Here we collect the effective electron mass, band gap and mean nearest-neighbour distance of 9 crystals of four elements. The values come from calculations with optB88-vdW, run in SIESTA 5.4.2. Some of these crystals exist only on paper. Calculations of this kind do not show which of them can be made.

```
crystal       structure  electron mass (mₑ)  band gap (eV)  mean nearest-neighbour distance (Å)
Bi4TeSe2S3         P2/m               0.156            0.5                                 2.88
Mg2Cd2TeS3         P3m1               0.146            0.3                                 2.56
AlIn2AsP2          P3m1               0.047            0.4                                 2.54
Mg3HgGe2Se8          C2               0.124            0.9                                 2.51
Ba3Ti2SnO9       P4/mmm               0.476            1.7                                 2.18
Sr2HfPbO6          C2/m               0.373            1.6                                 2.18
Ti2SnPb3O9       P4/mmm               0.732            1.9                                 2.15
Sn2Pb4Sb2O13       Imm2               0.334            1.2                                 2.13
TiHgCO             P3m1               0.477            0.9                                 1.96
```

The smallest band gap belongs to Mg2Cd2TeS3 (0.3 eV). The largest belongs to Ti2SnPb3O9 (1.9 eV). There is a trend between the band gap and the effective electron mass. Crystals with a larger band gap mostly show a larger effective electron mass. Sr2HfPbO6 and TiHgCO go against this trend. Sr2HfPbO6 has the larger band gap of the two, 1.6 eV against 0.9 eV. Yet its effective electron mass is smaller: 0.373 mₑ against 0.477 mₑ.